The 13 point defects in crystals that contain gallium in this table are compared by substitution energy, distance to the site's neighbours and change in volume per atom. The calculations used PET-OMat-S and were run in UPET.

| crystal | crystal structure | defect | substitution energy (eV) | mean distance to neighbours (Å) | change in volume (%) |
|---|---|---|---|---|---|
| Ga2InBiAs2 | P3m1 | Sn-doped, cell of 24 atoms | −0.3 | 2.79 | −1.90 |
| V6GaSi | Pm-3 | Ge-doped, cell of 32 atoms | 0.5 | 2.68 | 0.51 |
| Ga3Sb2As | P3m1 | Se-doped, cell of 24 atoms | −0.1 | 2.68 | 1.40 |
| Ga3In3Sb2As4 | P3m1 | Se-doped, cell of 36 atoms | −0.5 | 2.65 | −0.36 |
| GaSb | R3m | Si-doped, −1.5% biaxial strain in the (111) plane, cell of 32 atoms | 1.0 | 2.63 | 0.07 |
| GaInSbP | R3m | Zn-doped, cell of 28 atoms | −0.3 | 2.55 | −2.71 |
| Al5GaAs6 | P3m1 | Si-doped, cell of 48 atoms | 1.0 | 2.44 | −0.13 |
| Al3Ga3SbAs5 | P3m1 | Si-doped, cell of 36 atoms | 1.1 | 2.42 | −0.33 |
| GaAs | wurtzite | Fe-doped, cell of 36 atoms | 1.7 | 2.42 | −0.54 |
| GaP | zinc blende | Zn-doped, cell of 32 atoms | 0.6 | 2.38 | −0.07 |
| GaAlP2 | Pmc2_1 | C-doped, cell of 32 atoms | 2.1 | 2.03 | −3.01 |
| Ga3AlN4 | P3m1 | C-doped, cell of 32 atoms | 3.9 | 1.94 | 1.05 |
| Al2GaN3 | Cmc2_1 | C-doped, cell of 36 atoms | 3.7 | 1.94 | 1.13 |

The change in volume per atom is largest for Se-doped Ga3Sb2As (1.40 %) and smallest for C-doped GaAlP2 (−3.01 %). Here the change in volume per atom and the substitution energy do not vary together in any recognizable way. Averaged over the 3 crystals that contain phosphorus, the change in volume per atom is −1.93 %, compared with 0.09 % for the rest.